For 11 crystals that contain silicon, the table gives the mean nearest-neighbour distance and density. The values come from calculations with WC, carried out in GPAW 26.7.0. Unlike the other columns, the mean atomic mass requires no calculation beyond the formula.

| crystal | structure | mean nearest-neighbour distance (Å) | density (g/cm³) | mean atomic mass (u) |
|---|---|---|---|---|
| Pd2Si | P-62m | 2.462 | 9.52 | 80.31 |
| Ru2SiGe | P2_1 | 2.417 | 9.24 | 75.71 |
| HfSiO4 | Cmmm | 1.854 | 7.32 | 45.10 |
| Si3Ge6SnPb2 | P31m | 2.515 | 5.69 | 87.76 |
| HfSi5N8 | F-43m | 1.864 | 5.54 | 30.78 |
| SiGe2Sn | P-4m2 | 2.502 | 4.90 | 73.01 |
| SiGe3 | P-4m2 | 2.424 | 4.60 | 61.49 |
| BaSi2 | P4_332 | 2.744 | 4.30 | 64.50 |
| SiO2 | rutile | 1.774 | 4.18 | 20.03 |
| BaMgSi | P4/nmm | 3.010 | 3.83 | 63.24 |
| SiO2 | P4_12_12 | 1.628 | 2.23 | 20.03 |

Among these crystals, BaMgSi reaches the largest mean nearest-neighbour distance. The crystal with the smallest mean nearest-neighbour distance is SiO2 (P4_12_12). On the whole, the crystals with the higher mean atomic mass are also those with the larger mean nearest-neighbour distance. The tendency does not hold for Pd2Si and BaMgSi. Although the mean atomic mass is higher for Pd2Si, at 80.31 u compared with 63.24 u, its mean nearest-neighbour distance of 2.462 Å is smaller than the 3.010 Å of BaMgSi.